**Worked example: effective electron mass, minimum direct gap and maximum zone-centre phonon frequency without LO shift for crystals of three elements**

Below are 7 crystals of three elements. Their effective electron mass, minimum direct gap and maximum zone-centre phonon frequency without LO shift were computed at the LDA level with VASP 6.6.1.

| crystal | electron mass (mₑ) | minimum direct gap (eV) | max. phonon at Γ, no LO shift (cm⁻¹) |
|---|---|---|---|
| Al2CS (R3m) | 0.32 | 1.7 | 745.20 |
| LuScO3 (P3m1) | 0.98 | 4.3 | 566.00 |
| AlGa4P5 (R3m) | 0.38 | 1.7 | 456.33 |
| Li5Br2Cl3 (R-3m) | 0.49 | 5.2 | 400.51 |
| Mg2IBr3 (P-6m2) | 0.26 | 1.5 | 297.92 |
| NaCuS (P4/nmm) | 0.12 | 0.4 | 282.01 |
| CuSbI4 (P2/m) | 0.22 | 0.5 | 167.18 |

The effective electron mass and the maximum zone-centre phonon frequency without LO shift go roughly hand in hand here. A larger effective electron mass generally comes with a higher maximum zone-centre phonon frequency without LO shift. An exception to the trend: Li5Br2Cl3 has a larger effective electron mass than Al2CS (0.49 mₑ against 0.32 mₑ), but a lower maximum zone-centre phonon frequency without LO shift (400.51 cm⁻¹ against 745.20 cm⁻¹). The highest maximum zone-centre phonon frequency without LO shift in the table belongs to Al2CS, at 745.20 cm⁻¹. The lowest belongs to CuSbI4, at 167.18 cm⁻¹.